# Mean nearest-neighbour distance and effective electron mass of crystals that contain germanium

The table below lists the mean nearest-neighbour distance and effective electron mass of 10 crystals that contain germanium, as calculated with LDA in CP2K.

```
crystal,structure,mean nearest-neighbour distance (Å),electron mass (mₑ)
Ga2Ge2O5,P-3m1,2.102,0.970
Si5GeN8,I-4,1.737,0.615
GeC5,P3m1,1.580,0.442
Y2Ge2O5,P-3m1,2.257,0.404
SiGe5N8,R-3m,1.886,0.368
Mg3ZnSi2Ge2N8,P1,1.836,0.311
SiGe4SnN8,C2/m,1.907,0.304
Si2Ge,P3m1,2.351,0.262
Al2Ga2GeSb2Te,C2,2.509,0.145
SiGe5,P2_1,2.422,0.117
```

At the extremes of the table are Ga2Ge2O5, whose effective electron mass of 0.970 mₑ is the largest effective electron mass listed, and SiGe5, whose effective electron mass of 0.117 mₑ is the smallest effective electron mass. The table shows a broad inverse tendency: where the mean nearest-neighbour distance is larger, the effective electron mass is usually smaller.

Ga2Ge2O5 departs from this tendency. Its mean nearest-neighbour distance is larger than that of Mg3ZnSi2Ge2N8 (2.102 Å against 1.836 Å), yet its effective electron mass is larger (0.970 mₑ against 0.311 mₑ). A similar exception is presented by Y2Ge2O5 and SiGe4SnN8. Of the two, Y2Ge2O5 has the larger mean nearest-neighbour distance (2.257 Å and 1.907 Å, respectively), while its effective electron mass of 0.404 mₑ is nonetheless larger than the value of 0.304 mₑ obtained for SiGe4SnN8.